**Crystals that contain lithium, band gap and volume per atom**

For 7 crystals that contain lithium, we calculated the band gap and volume per atom with r2SCAN, using VASP 6.6.1. The results are collected in the following table.

| crystal | band gap (eV) | volume per atom (Å³) |
|---|---|---|
| LiZn (Cmmm) | 0.0 | 14.30 |
| LiSc2Pt (Heusler) | 0.0 | 17.86 |
| Li2VWO4 (P-1) | 0.0 | 8.63 |
| LiO (P4_2/mmc) | 0.0 | 10.30 |
| SrLiNb2O6 (Cmmm) | 0.0 | 12.43 |
| LiSbS3 (R3c) | 0.7 | 20.12 |
| LiSbSe2 (R-3m) | 0.9 | 23.07 |

The volume per atom is largest for LiSbSe2 (23.07 Å³) and smallest for Li2VWO4 (8.63 Å³). Crystals with a larger band gap mostly have a larger volume per atom as well.